Calculated change in volume per atom, distance to the site's neighbours and density of states near the Fermi level are given here for 13 point defects in crystals that contain copper. The method is r2SCAN, and the program is the unnamed code.

| crystal | crystal structure | defect | change in volume (%) | mean distance to neighbours (Å) | DOS within 0.4 eV of the Fermi level (states/eV per atom) |
|---|---|---|---|---|---|
| CuAg2Sn | Pmm2 | 25% Au | 2.248 | 2.9523 | 0.25 |
| Cu3Sn | P6_3/mmc | 16.7% Mn | 3.619 | 2.7376 | 0.31 |
| Cu5Au2Pd | P4/mmm | 12.5% Hg | 0.645 | 2.6908 | 0.26 |
| Al2Cu | I4/mcm | 25% Ti | 6.537 | 2.6634 | 0.41 |
| AlCu | C2/m | Au-doped, cell of 30 atoms | 1.893 | 2.6591 | 0.18 |
| Cu3AsS4 | I-42m | Br-doped, cell of 32 atoms | 2.144 | 2.6242 | 0.34 |
| TiAlCu2 | Heusler | Ta-doped, cell of 32 atoms | 0.449 | 2.6217 | 0.42 |
| Cu3BiSe4 | I-42m | Sn-doped, cell of 32 atoms | -1.130 | 2.5966 | 0.53 |
| Cu4Pd | C2/m | Ni-doped, cell of 30 atoms | -1.333 | 2.5299 | 0.33 |
| NiCu3 | Fm-3m | Mn-doped, cell of 32 atoms | 1.312 | 2.4944 | 0.46 |
| Al5FeCu4 | P4/mmm | Ni-doped, cell of 40 atoms | 0.193 | 2.4642 | 0.27 |
| SrCuO2 | P4/mmm | F-doped, cell of 32 atoms | 0.819 | 2.0787 | 0.17 |
| SrCu2O3 | Cmmm | N-doped, cell of 36 atoms | 0.176 | 1.8871 | 0.32 |

At 6.537 %, Al2Cu with 25% Ti has the largest change in volume per atom in the table. At the other end stands Ni-doped Cu4Pd, with -1.333 %. The distance to the site's neighbours and the change in volume per atom tend to rise together in this table. Compare Sn-doped Cu3BiSe4 with F-doped SrCuO2. The distance to the site's neighbours of Sn-doped Cu3BiSe4 is larger: 2.5966 Å against 2.0787 Å. The change in volume per atom of Sn-doped Cu3BiSe4 is smaller: -1.130 % against 0.819 %. For Al2Cu with 25% Ti the distance to the site's neighbours is 2.6634 Å, close to the 2.6217 Å of Ta-doped TiAlCu2. The change in volume per atom of Al2Cu with 25% Ti, 6.537 %, differs clearly from the 0.449 % of Ta-doped TiAlCu2.